To get a feel for how such data can be read, we start from a table of 10 crystals that contain phosphorus. Their volume per atom, band gap and maximum zone-centre phonon frequency without LO shift were calculated with PBE+D3 in CP2K.

```
crystal,volume per atom (Å³),band gap (eV),"max. phonon at Γ, no LO shift (cm⁻¹)"
LaP (rock salt),27.233,0.000,176.7
AlIn2AsP2 (P3m1),25.072,0.485,420.1
Al2GaAs2P (I-4m2),22.383,1.343,416.0
Al2GaP3 (P3m1),20.571,1.606,446.1
Bi4P (I4/mmm),28.088,0.000,93.5
In2AsP (P-4m2),27.635,0.000,291.1
In2AsP (P3m1),27.644,0.000,297.9
Ga4SbAs2P (P-42m),24.189,0.000,323.8
B2PN (P-4m2),8.662,0.532,914.1
Al2SbP (R3m),24.812,0.372,412.4
```

The maximum zone-centre phonon frequency without LO shift and the band gap generally go up together here: where the maximum zone-centre phonon frequency without LO shift is higher, the band gap is usually larger too. The comparison of AlIn2AsP2 with Al2GaAs2P goes against the trend. Although AlIn2AsP2 has the higher maximum zone-centre phonon frequency without LO shift of the two, 420.1 cm⁻¹ rather than 416.0 cm⁻¹, its band gap is smaller: 0.485 eV against 1.343 eV. Reading down the column, we find that the maximum zone-centre phonon frequency without LO shift is highest for B2PN, at 914.1 cm⁻¹, and lowest for Bi4P, at 93.5 cm⁻¹.